# Table of product of resistivity and mean free path and maximum zone-centre phonon frequency without LO shift: crystals that contain indium

I computed the product of resistivity and mean free path and maximum zone-centre phonon frequency without LO shift for 9 crystals that contain indium with PBEsol, using GPAW 26.7.0, and collect the results in the following table.

| crystal | resistivity × mean free path (×10⁻¹⁶ Ω m²) | max. phonon at Γ, no LO shift (cm⁻¹) |
|---|---|---|
| V2In (I4/mmm) | 12.04 | 293.31 |
| ZnInGe (half-Heusler) | 8.62 | 140.48 |
| InAgAu (half-Heusler) | 9.13 | 142.63 |
| InBi (P4/nmm) | 28.07 | 120.37 |
| MgInGe (half-Heusler) | 8.75 | 179.85 |
| LiIn2Pt (Heusler) | 11.72 | 314.41 |
| InAu2 (I4/mmm) | 9.12 | 150.02 |
| InAuPdSn (P3m1) | 9.40 | 194.49 |
| LiIn2Rh (Heusler) | 9.36 | 347.39 |

No clear tendency links the maximum zone-centre phonon frequency without LO shift to the product of resistivity and mean free path among these crystals. Although InAuPdSn and LiIn2Rh have nearly equal products of resistivity and mean free path, 9.40 ×10⁻¹⁶ Ω m² and 9.36 ×10⁻¹⁶ Ω m², their maximum zone-centre phonon frequencies without LO shift of 194.49 cm⁻¹ and 347.39 cm⁻¹ are clearly different. The product of resistivity and mean free path ranges from 8.62 ×10⁻¹⁶ Ω m² for ZnInGe up to 28.07 ×10⁻¹⁶ Ω m² for InBi.